Worked example: density of states near the Fermi level and mean nearest-neighbour distance of crystals of two elements

We look at 12 crystals of two elements. The table gives their density of states near the Fermi level and mean nearest-neighbour distance. The values were calculated in VASP with AM05. The mean atomic mass needs no calculation of the crystal. The formula is enough.

| crystal | mean atomic mass (u) | DOS within 0.2 eV of the Fermi level (states/eV per atom) | mean nearest-neighbour distance (Å) |
|---|---|---|---|
| BeNi (CsCl type) | 33.85 | 0.48 | 2.2376 |
| NiCu2 (Cmcm) | 61.93 | 0.47 | 2.4623 |
| Cd2C (antifluorite) | 78.94 | 0.12 | 2.5086 |
| V2Al (I4/mmm) | 42.96 | 0.90 | 2.5473 |
| ZnAg (CsCl type) | 86.62 | 0.24 | 2.7009 |
| SnAs (rock salt) | 96.82 | 0.31 | 2.8569 |
| HfNb3 (P4/mmm) | 114.30 | 1.48 | 2.8529 |
| YAu (CsCl type) | 142.94 | 0.61 | 3.0762 |
| Ba3N (P6_3/mcm) | 106.50 | 0.77 | 2.6884 |
| GaTe (rock salt) | 98.66 | 0.38 | 2.9014 |
| CuRh3 (Pmmm) | 93.07 | 1.26 | 2.6131 |
| NiPd (WC type) | 82.56 | 1.94 | 2.5870 |

The mean nearest-neighbour distance ranges from 2.2376 Å for BeNi to 3.0762 Å for YAu. As a rule, the mean nearest-neighbour distance is larger in the crystals whose mean atomic mass is higher. The rule is not strict. The trend has exceptions. One is HfNb3. Its mean atomic mass is 114.30 u, above the 98.66 u of GaTe. But its mean nearest-neighbour distance, 2.8529 Å, is smaller than the 2.9014 Å of GaTe.